Worked example: band gap, formation energy and density of crystals of space group P-42m

The following table collects the band gap, formation energy and density for 12 crystals of space group P-42m. Every entry comes from a calculation with r2SCAN in VASP.

| crystal | band gap (eV) | formation energy (eV/atom) | density (g/cm³) |
|---|---|---|---|
| Si5Sn2C | 0.00 | 0.3981 | 4.0 |
| Si5Sn2Pb | 0.20 | 0.2204 | 4.7 |
| Mg2ZnAs2P4 | 0.00 | -0.0706 | 3.3 |
| Mg3Zn3As4 | 0.39 | -0.3199 | 4.4 |
| Cu2HgI4 | 0.54 | -0.4122 | 5.9 |
| CaCdSn6S8 | 0.41 | -0.4207 | 3.6 |
| Ag2HgI4 | 1.40 | -0.4666 | 5.7 |
| LiMgPdSn | 0.00 | -0.5526 | 6.3 |
| Zn4TeSe2S | 1.58 | -0.7758 | 5.2 |
| ZrHf3Se8 | 0.70 | -1.2317 | 7.4 |
| ZrHf3S8 | 1.20 | -1.5521 | 6.0 |
| ZrHf3O8 | 4.98 | -3.8522 | 9.5 |

In most rows, the formation energy is lower when the density is higher. This is a tendency rather than a strict rule. An exception appears with Si5Sn2Pb and CaCdSn6S8. Although Si5Sn2Pb has the higher density (4.7 g/cm³ against 3.6 g/cm³), its formation energy of 0.2204 eV/atom is higher than the -0.4207 eV/atom of CaCdSn6S8. Of all the crystals listed, ZrHf3O8 has the highest density, 9.5 g/cm³, while Mg2ZnAs2P4 has the lowest, 3.3 g/cm³.